### Elastic constant C44, elastic constant C11, maximum atomic spin moment and volume per atom for a set of crystals that contain copper

For 6 crystals that contain copper, the elastic constant C44, elastic constant C11, maximum atomic spin moment and volume per atom were calculated with PBEsol using the unnamed plane-wave code, and the results are collected in the table below.

```
crystal   structure  C44 (GPa)  C11 (GPa)  max. spin moment of an atom (μB)  volume per atom (Å³)
AlCoCuRu       P4mm      151.1     238.56                              1.06                12.053
LiCuO2         R-3m       54.6     267.78                              0.91                 8.543
In2CuO4      spinel       52.8     178.59                              0.59                12.641
ErYCu2      Heusler       41.1     114.78                              2.54                19.858
GdCu      CsCl type       37.0     108.30                              6.97                20.418
Cu6SiO8       F-43m        9.1      29.83                              0.46                14.671
```

The elastic constant C44 and the elastic constant C11 tend to increase together: crystals with a higher elastic constant C44 mostly show a higher elastic constant C11. The tendency does not hold for AlCoCuRu and LiCuO2. The elastic constant C44 is 151.1 GPa for AlCoCuRu and 54.6 GPa for LiCuO2, but the elastic constant C11 of AlCoCuRu, 238.56 GPa, is lower than the 267.78 GPa of LiCuO2. Of the crystals in the table, AlCoCuRu has the highest elastic constant C44 (151.1 GPa) and Cu6SiO8 the lowest (9.1 GPa).